The following table gives 9 films that contain zinc together with their surface energy and mean nearest-neighbour distance, as obtained from rigid-ion Morse calculations run in LAMMPS.

```
crystal         crystal structure    film  surface energy (J/m²)  mean nearest-neighbour distance (Å)
Mg4ZnO5(110)               I4/mmm   4.2 Å                   1.07                                 2.10
Mg2ZnO3(10-10)              P-3m1  10.3 Å                   2.78                                 2.00
Mg3ZnO4(110)               P4/mmm  10.6 Å                   1.08                                 2.10
BaZnO2(10-10)              P3_121   6.8 Å                   1.13                                 2.10
Mg3Zn2O5(100)                C2/m  13.1 Å                   2.77                                 2.01
MgZnO2(010)                  Cmmm  15.4 Å                   2.92                                 1.93
SrZnO2(010)                  Pnma   6.6 Å                   1.18                                 2.06
MgZn2O3(010)                 Imm2  14.5 Å                   1.28                                 1.94
Mg5ZnO6(010)                 Cmmm  12.7 Å                   1.10                                 2.10
```

The mean nearest-neighbour distance runs against the surface energy here. In most pairs of crystals, the one with the higher surface energy has the smaller mean nearest-neighbour distance. Mg2ZnO3(10-10) and MgZn2O3(010) are an example that does not fit. Although the surface energy of Mg2ZnO3(10-10) is higher (2.78 J/m², versus 1.28 J/m² for MgZn2O3(010)), its mean nearest-neighbour distance is larger (2.00 Å, versus 1.94 Å). At one end of the range is MgZnO2(010), whose surface energy is highest in the table at 2.92 J/m², and at the other end is Mg4ZnO5(110), whose surface energy is lowest, at 1.07 J/m².